Here we look at 10 films that contain carbon. For each one, HSE06@PBE calculations in GPAW gave the band gap and ionisation energy shown in the table. Before these calculations, the structures had been relaxed with a different method, PBE.

| crystal | crystal structure | film | band gap (eV) | ionisation energy (eV) |
|---|---|---|---|---|
| CaBe2CS(11-20) | P3m1 | 3.4 Å | 1.8 | 3.270 |
| HfSiC2(10-10) | P6_3mc | 8.8 Å | 1.2 | 4.870 |
| GeC(10-10) | wurtzite | 14.1 Å, H-capped | 3.4 | 4.849 |
| SiC(110) | zinc blende | 12.4 Å, H-capped | 2.8 | 5.665 |
| KCaCO3F(11-20) | P-6m2 | 12.9 Å | 5.6 | 7.106 |
| Si5PbC6(10-10) | P31m | 14.4 Å | 2.4 | 6.379 |
| Al2CS(11-20) | R3m | 6.9 Å | 2.0 | 5.377 |
| SnCO4(100) | I-4 | 9.7 Å | 3.7 | 9.695 |
| NaC(110) | I4_1/acd | 7.2 Å | 4.6 | 5.861 |
| CsCSN(100) | – | 8 Å, S at the surface | 5.0 | 6.156 |

- As a rule, the higher the ionisation energy, the larger the band gap, though not without exceptions.
- One pair that goes against it is Si5PbC6(10-10) (ionisation energy 6.379 eV, band gap 2.4 eV) and GeC(10-10) (ionisation energy 4.849 eV, band gap 3.4 eV). Si5PbC6(10-10) has the higher ionisation energy, yet its band gap is smaller.
- Among these crystals, CaBe2CS(11-20) has the lowest ionisation energy (3.270 eV) and SnCO4(100) the highest (9.695 eV).